### Elastic constant C11 and maximum zone-centre phonon frequency without LO shift of crystals with the antifluorite structure

The table lists elastic constant C11 and maximum zone-centre phonon frequency without LO shift for 11 crystals with the antifluorite structure. All values were calculated with PBE in CP2K 2026.2.

```json
[
  {"crystal": "Ag2Pb", "C11 (GPa)": 42, "max. phonon at Γ, no LO shift (cm⁻¹)": 115},
  {"crystal": "Al2Ru", "C11 (GPa)": 179, "max. phonon at Γ, no LO shift (cm⁻¹)": 317},
  {"crystal": "Co2P", "C11 (GPa)": 427, "max. phonon at Γ, no LO shift (cm⁻¹)": 401},
  {"crystal": "Al2Pt", "C11 (GPa)": 175, "max. phonon at Γ, no LO shift (cm⁻¹)": 293},
  {"crystal": "Ga2Pt", "C11 (GPa)": 131, "max. phonon at Γ, no LO shift (cm⁻¹)": 158},
  {"crystal": "Al2Au", "C11 (GPa)": 145, "max. phonon at Γ, no LO shift (cm⁻¹)": 258},
  {"crystal": "Hg2Pt", "C11 (GPa)": 99, "max. phonon at Γ, no LO shift (cm⁻¹)": 107},
  {"crystal": "Al2Cu", "C11 (GPa)": 155, "max. phonon at Γ, no LO shift (cm⁻¹)": 274},
  {"crystal": "Zn2Pt", "C11 (GPa)": 118, "max. phonon at Γ, no LO shift (cm⁻¹)": 190},
  {"crystal": "In2Pt", "C11 (GPa)": 125, "max. phonon at Γ, no LO shift (cm⁻¹)": 131},
  {"crystal": "Ti2Ni", "C11 (GPa)": 159, "max. phonon at Γ, no LO shift (cm⁻¹)": 249}
]
```

Crystals with a higher maximum zone-centre phonon frequency without LO shift mostly have a higher elastic constant C11 as well. Ag2Pb and Hg2Pt break the trend. The maximum zone-centre phonon frequency without LO shift is higher for Ag2Pb (115 cm⁻¹) than for Hg2Pt (107 cm⁻¹). The elastic constant C11 is lower for Ag2Pb (42 GPa) than for Hg2Pt (99 GPa). In the series Al2Pt 293 cm⁻¹, Ga2Pt 158 cm⁻¹, In2Pt 131 cm⁻¹, one element changes down its group. The maximum zone-centre phonon frequency without LO shift falls at every step.